The following table presents calculated values of the distance to the site's neighbours and density of states near the Fermi level for 12 sulfur-doped crystals. The calculations were performed in the unnamed code with r2SCAN.

| crystal | crystal structure | defect | mean distance to neighbours (Å) | DOS within 0.4 eV of the Fermi level (states/eV per atom) |
|---|---|---|---|---|
| Sr3MnN3 | P6_3/m | S-doped, cell of 28 atoms | 2.16 | 0.334 |
| Ti6C5N | C2/m | S-doped, cell of 36 atoms | 2.33 | 0.227 |
| La3Ni2O6 | I4/mmm | S-doped, cell of 33 atoms | 2.62 | 0.152 |
| PdSe2 | Pa-3 | S-doped, cell of 24 atoms | 2.49 | 0.554 |
| Zr2Hf2CN3 | R3m | S-doped, cell of 32 atoms | 2.50 | 0.249 |
| La2BiO2 | I4/mmm | S-doped, cell of 25 atoms | 2.65 | 0.176 |
| Th3B2C3 | P2/m | S-doped, cell of 32 atoms | 1.75 | 0.288 |
| Hf2Ti4C3N3 | C2 | S-doped, cell of 36 atoms | 2.39 | 0.303 |
| ThN | rock salt | S-doped, cell of 32 atoms | 2.74 | 0.433 |
| La5Sn3O | I4/mcm | S-doped, cell of 36 atoms | 2.69 | 0.786 |
| Pd3P | Pnma | S-doped, cell of 32 atoms | 2.46 | 0.367 |
| BaCu4As2 | R-3m | S-doped, cell of 28 atoms | 2.69 | 0.242 |

No clear connection between the distance to the site's neighbours and the density of states near the Fermi level can be discerned in these data.